### Point defects in crystals that contain nitrogen: distance to the site's neighbours and change in volume per atom

Below are distance to the site's neighbours and change in volume per atom of 11 point defects in crystals that contain nitrogen. All values were calculated with MACE-MPA-0 in MACE 0.3.16.

\begin{tabular}{lrrrr}
\hline
crystal & crystal structure & defect & mean distance to neighbours (Å) & change in volume (\%) \\
\hline
Li2PNO6 & R32 & 7.14\% Pt & 2.39 & 2.248 \\
Nb3MoN4 & Pmm2 & 8.33\% Sb & 2.34 & 1.504 \\
ZrN & rock salt & 6.25\% V & 2.25 & -1.305 \\
TiNb3N4 & Imm2 & 5\% C & 2.21 & 0.302 \\
HfTi4N5 & I4/m & 16.7\% Zr & 2.21 & 0.181 \\
AlGa2In3N6 & Cm & Pb-doped, cell of 36 atoms & 2.20 & 1.028 \\
InAlN2 & P3m1 & Cd-doped, cell of 32 atoms & 2.20 & -0.069 \\
AlGa3P2N2 & P3m1 & Mg-doped, cell of 32 atoms & 2.20 & 0.877 \\
GaInN2 & P3m1 & O-doped, cell of 36 atoms & 2.19 & 0.642 \\
GaAlN2 & R3m & 25\% Sn & 2.15 & 5.532 \\
Hf3N2O3 & Cmcm & 25\% C & 2.15 & 0.668 \\
\hline
\end{tabular}

Of all crystals here, GaAlN2 with 25% Sn has the largest change in volume per atom and ZrN with 6.25% V the smallest. No clear trend links the distance to the site's neighbours to the change in volume per atom in these crystals. Mean change in volume per atom: 2.020 % for the 4 crystals that contain gallium, 0.504 % for the rest.